## Point defects in crystals that contain antimony compared by maximum shift of a host atom, outward shift of the neighbours and defect formation energy

This brief covers 17 point defects in crystals that contain antimony. For each, it gives maximum shift of a host atom, outward shift of the neighbours and defect formation energy. The values come from PET-OMAD-S+D3(BJ) calculations run in UPET 0.3.1.

```
crystal       crystal structure                                                                defect  max. shift of a host atom (Å)  mean outward shift of neighbours (Å)  defect formation energy (eV)
NaSbTeSe                 Pmn2_1                                          Na vacancy, cell of 31 atoms                            0.1                                -0.016                         2.809
In3SbP2                   I-4m2                                           P vacancy, cell of 29 atoms                            0.7                                -0.377                         2.121
PtSbAs                    P2_13                                   Pt-on-As antisite, cell of 48 atoms                            0.1                                 0.038                         1.915
InAlSb2                   I-42d                                   In-on-Sb antisite, cell of 32 atoms                            0.2                                -0.028                         1.831
BiSb3Te6                    R3m                            Te vacancy (site 6 of 6), cell of 29 atoms                            0.2                                -0.174                         1.788
AlGaInSb3                  P3m1                                          In vacancy, cell of 23 atoms                            0.6                                -0.550                         1.751
BiSb3Te5Se                    –                     Te vacancy (site 2 of 5), sheet, cell of 19 atoms                            0.5                                -0.263                         1.733
BiSb3Te4S2                  R3m                            Te vacancy (site 3 of 4), cell of 29 atoms                            0.4                                -0.202                         1.652
Sb2As2Te3Se3                R3m                            Sb vacancy (site 1 of 2), cell of 29 atoms                            0.3                                -0.148                         1.469
Sb2Te2Se                   R-3m  Sb vacancy, +2% biaxial strain in the (0001) plane, cell of 34 atoms                            0.1                                -0.050                         1.383
GaSb                   wurtzite                                   Ga-on-Sb antisite, cell of 36 atoms                            0.2                                -0.187                         1.333
Sb4Te3Se3                    Cm                            Sb vacancy (site 3 of 4), cell of 29 atoms                            0.3                                -0.107                         1.239
Sb2Se3                     R-3m                     Sb-on-Se antisite (6-fold site), cell of 35 atoms                            0.1                                 0.016                         0.649
GaB3SbAs3                  Pmm2                             B vacancy (site 2 of 3), cell of 31 atoms                            0.2                                -0.118                         0.551
InSbTe2Se                     –                            Te-on-Se antisite, sheet, cell of 35 atoms                            0.2                                 0.102                         0.420
Sb4Te5Se                     P1                     Sb-on-Te antisite (site 1 of 5), cell of 30 atoms                            0.1                                -0.100                         0.288
Sb4Te3S3                    R3m                      S-on-Te antisite (site 2 of 3), cell of 30 atoms                            0.1                                -0.083                        -0.301
```

At the top of the outward shift of the neighbours range is the Te-on-Se antisite in InSbTe2Se, with 0.102 Å. At the bottom is the In vacancy in AlGaInSb3, with -0.550 Å. Sorting by maximum shift of a host atom roughly reverses the order by outward shift of the neighbours. The crystals with a larger maximum shift of a host atom mostly show a smaller outward shift of the neighbours. Not every pair fits. For the Te-on-Se antisite in InSbTe2Se, the maximum shift of a host atom is 0.2 Å, larger than the 0.1 Å of the Sb-on-Te antisite in Sb4Te5Se. Its outward shift of the neighbours of 0.102 Å is larger than the -0.100 Å of the Sb-on-Te antisite in Sb4Te5Se. The tendency also breaks for the Sb vacancy in Sb4Te3Se3 and the Ga-on-Sb antisite in GaSb. The Sb vacancy in Sb4Te3Se3 leads in maximum shift of a host atom with 0.3 Å to 0.2 Å. Its outward shift of the neighbours of -0.107 Å is nonetheless larger than the -0.187 Å found for the Ga-on-Sb antisite in GaSb.

All defects are in the neutral state. Energies are given for exchange of atoms with the pure elements.